### Computed maximum gap near the Fermi level and distance to the site's neighbours of point defects in crystals that contain zinc

Here I collect 16 point defects in crystals that contain zinc and give their maximum gap near the Fermi level and distance to the site's neighbours, each calculated with r2SCAN using VASP.

| crystal | crystal structure | defect | max. gap near the Fermi level (eV) | mean distance to neighbours (Å) |
|---|---|---|---|---|
| ZnCd6Te7 | Cm | 8.33% In | 0.95 | 2.94 |
| ZnCu2GeTe4 | I-42m | Cd-doped, cell of 32 atoms | 0.33 | 2.79 |
| Zn2SiSnN4 | Pc | 25% Al | 1.83 | 1.89 |
| Zn3HgTe4 | P3m1 | 8.33% Al | 0.65 | 2.68 |
| Zn2Cd4Se3S3 | P3m1 | P-doped, cell of 36 atoms | 1.12 | 2.49 |
| ZnCu2GeSe4 | I-42m | 12.5% Pb | 0.28 | 2.85 |
| MgZn5O6 | C222 | S-doped, cell of 24 atoms | 1.37 | 2.23 |
| Zn3TeSeS | P3m1 | Br-doped, cell of 36 atoms | 0.86 | 2.70 |
| ZnO | rock salt | Al-doped, cell of 32 atoms | 1.39 | 1.96 |
| Zn4Cd2Te3S3 | Cm | Hg-doped, cell of 36 atoms | 0.95 | 2.67 |
| ZnAl2O4 | spinel | Sn-doped, cell of 28 atoms | 3.41 | 2.15 |
| Zn3SeS2 | Cm | 12.5% Sb | 1.37 | 2.56 |
| ZnS | wurtzite | 25% P | 1.65 | 2.37 |
| MgZn4S5 | R3m | 20% P | 1.38 | 2.48 |
| MgZn2CdS4 | P3m1 | 6.25% P | 1.69 | 2.43 |
| Zn2SeS | P3m1 | 5.56% Al | 1.83 | 2.34 |

Of all the crystals here, Sn-doped ZnAl2O4 has the largest maximum gap near the Fermi level (3.41 eV), while ZnCu2GeSe4 with 12.5% Pb has the smallest (0.28 eV). As a tendency, the distance to the site's neighbours falls as the maximum gap near the Fermi level rises in this table. The tendency does not hold for MgZn2CdS4 with 6.25% P and S-doped MgZn5O6. The maximum gap near the Fermi level of MgZn2CdS4 with 6.25% P is 1.69 eV and that of S-doped MgZn5O6 is 1.37 eV, but the distance to the site's neighbours of MgZn2CdS4 with 6.25% P, 2.43 Å, is larger than the 2.23 Å of S-doped MgZn5O6. The tendency is likewise broken by Zn2SeS with 5.56% Al and Al-doped ZnO: the maximum gap near the Fermi level is larger for Zn2SeS with 5.56% Al (1.83 eV) than for Al-doped ZnO (1.39 eV), but the distance to the site's neighbours is larger for Zn2SeS with 5.56% Al (2.34 Å) than for Al-doped ZnO (1.96 Å).